This table gives the formation energy and volume per atom of 13 crystals that contain tellurium. The figures were calculated, using PBEsol within GPAW. We include the mean atomic mass for comparison, but it is derived from the formula rather than from the calculations.

| crystal | formation energy (eV/atom) | volume per atom (Å³) | mean atomic mass (u) |
|---|---|---|---|
| KLiTe (P4/nmm) | -1.067 | 29.1 | 57.88 |
| LiScTeS (Pmm2) | -1.334 | 21.7 | 52.89 |
| Zn2HgTe3 (I2_12_12_1) | -0.208 | 26.7 | 119.02 |
| Zn6Cd6TeSe2S9 (P31m) | -0.654 | 23.1 | 68.37 |
| Hg3Te2Se (P-3m1) | -0.092 | 25.7 | 155.99 |
| MgZnCd2Te4 (I-4) | -0.490 | 32.1 | 103.11 |
| Li3NbTeS3 (R3m) | -1.003 | 28.8 | 42.19 |
| In2Ag2TeSe3 (C2) | -0.329 | 28.5 | 101.24 |
| Sn4TeSe2S (Pmmm) | -0.392 | 26.6 | 99.06 |
| BeCdTeSe (P3m1) | -0.339 | 24.9 | 82.00 |
| Ag2GeTe3 (Cmc2_1) | -0.018 | 30.1 | 111.86 |
| HgZnTe2 (Cm) | -0.276 | 30.9 | 130.29 |
| AgBiTeO (P4/nmm) | -0.598 | 20.5 | 115.11 |

- There is a tendency, rather than a strict rule, for a higher mean atomic mass to accompany a higher formation energy.
- The trend does not hold for HgZnTe2 and Ag2GeTe3. Although the mean atomic mass of HgZnTe2 is higher (130.29 u against 111.86 u), its formation energy of -0.276 eV/atom is lower than the -0.018 eV/atom of Ag2GeTe3.
- AgBiTeO also departs from the pattern when set against In2Ag2TeSe3: its mean atomic mass is higher (115.11 u against 101.24 u), yet its formation energy is lower (-0.598 eV/atom against -0.329 eV/atom).
- The formation energy ranges from -1.334 eV/atom for LiScTeS up to -0.018 eV/atom for Ag2GeTe3.